# Computed c/a ratios for crystals of space group I4/mcm

What follows are the calculated c/a ratios of 15 crystals of space group I4/mcm. The method was PBEsol, and the program was the unnamed code. No calculation was needed for the mean atomic mass. The chemical formula fixes it.

| crystal | mean atomic mass (u) | c/a |
|---|---|---|
| Ta5Si3 | 124 | 1.816 |
| Nb5Si3 | 69 | 1.803 |
| CaTiO3 | 27 | 1.453 |
| SrZrO3 | 45 | 1.451 |
| SrRuO3 | 47 | 1.442 |
| GaPt3 | 164 | 1.442 |
| SrTiO3 | 37 | 1.423 |
| SrMoO3 | 46 | 1.416 |
| PbS2 | 90 | 1.229 |
| TlSe | 142 | 0.877 |
| Zr2Ir | 125 | 0.874 |
| Fe2B | 41 | 0.834 |
| TlGaTe2 | 132 | 0.810 |
| Pb2Au | 204 | 0.775 |
| V5Si3 | 42 | 0.502 |

At the top of the c/a ratio scale sits Ta5Si3, with 1.816. At the bottom sits V5Si3, with 0.502. There is no clear link between the mean atomic mass and the c/a ratio in these crystals. The mean atomic mass barely separates Ta5Si3 (124 u) from Zr2Ir (125 u). The c/a ratio does, at 1.816 and 0.874.